Computed minimum optical phonon frequency, mean nearest-neighbour distance and maximum zone-centre phonon frequency without LO shift for crystals of space group P6_3mc

This entry collects 11 crystals of space group P6_3mc. For each one I list the minimum optical phonon frequency, mean nearest-neighbour distance and maximum zone-centre phonon frequency without LO shift, calculated in SIESTA at the PBEsol level.

```
crystal	min. optical phonon at Γ (cm⁻¹)	mean nearest-neighbour distance (Å)	max. phonon at Γ, no LO shift (cm⁻¹)
HfSiC2	18	1.974	817.41
TiSiC2	73	1.940	796.06
WC	23	2.000	740.20
SnC	74	2.195	643.01
ZnS	51	2.334	344.63
MgZnSe2	30	2.495	327.98
LiCuSb	45	2.650	312.43
MgTe	30	2.793	286.51
LiZnSb	62	2.706	275.80
ZnPbSe2	-26	2.588	213.02
CdTe	20	2.801	168.33
```

I see a tendency for the maximum zone-centre phonon frequency without LO shift to be lower where the mean nearest-neighbour distance is larger. Compare MgTe and ZnPbSe2. The mean nearest-neighbour distance of MgTe is larger (2.793 Å against 2.588 Å), and still its maximum zone-centre phonon frequency without LO shift is higher (286.51 cm⁻¹ against 213.02 cm⁻¹). A note on the phonon frequencies: I list imaginary frequencies as negative numbers. Where one appears, the structure is not stable in this form.